Here we compare work function and density of states near the Fermi level for 6 films that contain copper. The values come from calculations with revPBE, run in VASP 6.6.1. Structure relaxation was done separately, with PBEsol.

| crystal | crystal structure | film | work function (eV) | DOS within 0.2 eV of the Fermi level (states/eV per atom) |
|---|---|---|---|---|
| CoCuPt2(110) | Pmmm | 8.6 Å | 5.0 | 0.984 |
| CuAuSn2(10-10) | – | 7 Å, Sn at the surface | 4.1 | 0.527 |
| Al4CuRh(100) | I422 | 12.0 Å | 4.2 | 0.432 |
| GaCuAuSn(10-10) | – | 7 Å, Ga at the surface | 4.1 | 0.387 |
| InCuAuSn(10-10) | – | 7 Å, In at the surface | 3.7 | 0.427 |
| Cu3Si(100) | I4/mmm | 7.2 Å | 4.5 | 0.260 |

Compare the two ends. CoCuPt2(110) shows the largest work function, 5.0 eV. InCuAuSn(10-10) shows the smallest work function, 3.7 eV. No clear link between work function and density of states near the Fermi level appears here. Of the crystals listed, 3 contain tin. On average their work function is 4.0 eV, against 4.6 eV for the rest.